**Formation energy, reflectance at 589 nm and effective electron mass of crystals of four elements**

The following table gives the formation energy, reflectance at 589 nm and effective electron mass of 7 crystals of four elements. The values are results of r2SCAN+D3(BJ) calculations carried out in VASP 6.6.1. The mean atomic mass is fixed by the composition and is not an outcome of the calculations.

```
crystal            formation energy (eV/atom)  mean atomic mass (u)  reflectance at 589 nm (%)  electron mass (mₑ)
Bi3SbTe4Se2 (Pm)                      -0.3058                 141.7                       58.7                 0.1
SiSbTe2S (P1)                         -0.2415                  87.4                       44.7                 0.2
Sc3SbTe4Se2 (Pm)                      -1.2441                  92.5                       44.3                 0.7
Ga3SbTe4Se2 (Pm)                      -0.2903                  99.9                       41.8                 0.4
Mg4ZnHgAs4 (P3m1)                     -0.5191                  66.3                       41.5                 0.2
Si2Sb2TeS5 (P1)                       -0.4345                  58.8                       38.4                 0.6
ZnCdC2N4 (R-3m)                       -0.1001                  32.2                       14.2                 0.7
```

The reflectance at 589 nm and the mean atomic mass broadly go together: crystals whose reflectance at 589 nm is higher mostly have a higher mean atomic mass. SiSbTe2S and Ga3SbTe4Se2 do not fit the pattern. With 44.7 %, SiSbTe2S has a higher reflectance at 589 nm than Ga3SbTe4Se2 with 41.8 %, yet the mean atomic mass of SiSbTe2S (87.4 u) is lower than that of Ga3SbTe4Se2 (99.9 u). For the 3 crystals that contain selenium, the mean reflectance at 589 nm comes to 48.3 %. The remaining crystals average 34.7 %. Bi3SbTe4Se2 shows the highest reflectance at 589 nm in the table (58.7 %), ZnCdC2N4 the lowest (14.2 %).